The following table holds the lattice parameters a of 13 crystals of space group Pbca. The values come from calculations in MACE 0.3.16 with MACE-MPA-0. The calculations do not determine the mean atomic mass, which the formula gives.

```
crystal  a (Å)  mean atomic mass (u)
In2O3     5.57                 55.53
ZnBi      6.59                137.18
NiP       4.96                 44.83
SnO2      5.56                 50.24
CdAs      6.15                 93.67
GeO2      5.07                 34.88
CdSb      6.61                117.09
NbO2      5.09                 41.63
TaO2      4.90                 70.98
TiO2      5.21                 26.62
ZnSb      6.35                 93.57
ZnAs      5.77                 70.15
ZrO2      5.65                 41.07
```

In most cases, a larger lattice parameter a goes with a higher mean atomic mass. Compared with TaO2, ZrO2 has a larger lattice parameter a (5.65 Å against 4.90 Å) but a mean atomic mass that is lower (41.07 u against 70.98 u). This pair runs against the tendency.